# Crystals of three elements: mean nearest-neighbour distance and shear modulus

Below are 20 crystals of three elements with their mean nearest-neighbour distance and shear modulus. The values come from PET-OMat-S calculations run in UPET.

| crystal | structure | mean nearest-neighbour distance (Å) | shear modulus (GPa) |
|---|---|---|---|
| NaSbTe2 | P4/mmm | 3.11 | 11 |
| Ca2SbBr | P-6m2 | 3.07 | 10 |
| K4BeSb2 | R-3m | 3.04 | 4 |
| Ca2PBr | R-3m | 2.93 | 21 |
| InCuAu2 | P4/mmm | 2.88 | 19 |
| Na3AuCl4 | I4/mmm | 2.79 | 10 |
| MgCuSb | half-Heusler | 2.70 | 36 |
| Cu2BiSb | P-6m2 | 2.66 | 21 |
| CoAuTe4 | P2_1/c | 2.61 | 19 |
| Al3Sb2As | P-4m2 | 2.61 | 31 |
| ScHfFe4 | F-43m | 2.60 | 69 |
| ScVAs2 | R-3m | 2.59 | 44 |
| Co5Ir5Ru2 | P3m1 | 2.56 | 128 |
| CoMoSi | half-Heusler | 2.40 | 66 |
| GaAlP2 | P3m1 | 2.38 | 47 |
| Al2Ni7Ge2 | P-6m2 | 2.37 | 56 |
| Hf5Ti3C4 | P3m1 | 2.35 | 71 |
| HfTaC2 | P-6m2 | 2.18 | 76 |
| NbVO4 | P-42_1m | 1.99 | 78 |
| CoNi2B3 | C2/m | 1.94 | 116 |

Where the mean nearest-neighbour distance is larger, the shear modulus is mostly lower. Compare Co5Ir5Ru2 with Hf5Ti3C4. With 2.56 Å against 2.35 Å, Co5Ir5Ru2 has the larger mean nearest-neighbour distance. Its shear modulus, however, is higher, at 128 GPa against 71 GPa.